Table of work function, mean nearest-neighbour distance, surface energy and density of states near the Fermi level: films with (10-10) faces

This table covers 9 films with (10-10) faces. Their work function, mean nearest-neighbour distance, surface energy and density of states near the Fermi level come from PBEsol calculations run in VASP 6.6.1.

```
crystal,crystal structure,film,work function (eV),mean nearest-neighbour distance (Å),surface energy (J/m²),DOS within 0.2 eV of the Fermi level (states/eV per atom)
Ta2C(10-10),CdI2 type,13.4 Å,3.710,2.151,3.948,0.6
NiRuSi(10-10),P-62m,11.5 Å,5.041,2.375,2.277,1.0
ZrAlNi(10-10),P-62m,5.9 Å,3.681,2.513,2.332,0.9
Tc(10-10),hcp,4.7 Å,4.613,2.575,2.926,1.2
ZnAl2(10-10),CdI2 type,7.3 Å,4.154,2.658,0.999,0.4
PtTe(10-10),NiAs type,11.0 Å,4.656,2.759,0.514,0.5
LiMg2(10-10),P-3m1,10.9 Å,3.554,3.048,0.656,0.5
Hf(10-10),hcp,10.9 Å,3.982,3.052,2.058,1.3
InBi(10-10),NiAs type,7.2 Å,4.334,3.095,0.234,0.5
```

At 3.948 J/m², the surface energy of Ta2C(10-10) is the highest in the set, and at 0.234 J/m², that of InBi(10-10) is the lowest. Where the surface energy is higher, the mean nearest-neighbour distance is usually smaller. The tendency fails for Tc(10-10) and NiRuSi(10-10). Although Tc(10-10) has the higher surface energy, 2.926 J/m² against 2.277 J/m², its mean nearest-neighbour distance of 2.575 Å is larger than the 2.375 Å of NiRuSi(10-10).